**Volumes per atom of crystals of space group P-42_1m**

The values in this table are volumes per atom for 12 crystals of space group P-42_1m, calculated in GPAW at the PBE level. Keep in mind that the average atomic mass is simply worked out from the formula and involves no calculation of the crystal.

| crystal | mean atomic mass (u) | volume per atom (Å³) |
|---|---|---|
| WSe3 | 105 | 43.5 |
| WO3 | 58 | 14.3 |
| HfSnO4 | 60 | 12.7 |
| TaNbO4 | 56 | 12.0 |
| MgZnF4 | 28 | 11.8 |
| NbWO4 | 57 | 11.7 |
| TiSnO4 | 38 | 11.6 |
| HfGeO4 | 53 | 11.3 |
| Cr3GeN | 49 | 11.2 |
| NbVO4 | 35 | 11.1 |
| GeSnO4 | 43 | 11.1 |
| VCrO4 | 28 | 9.9 |

If you compare volumes per atom and mean atomic masses, the crystals with the larger volumes per atom mostly also have the higher mean atomic masses. MgZnF4 goes against this. Its volume per atom is larger than that of Cr3GeN (11.8 Å³ against 11.2 Å³), yet its mean atomic mass is lower (28 u against 49 u). Looking at the volume per atom, the range runs from 9.9 Å³ for VCrO4 up to 43.5 Å³ for WSe3. Among the crystals, 3 contain tungsten. Their average volume per atom is 23.2 Å³, against 11.4 Å³ for the rest of the table.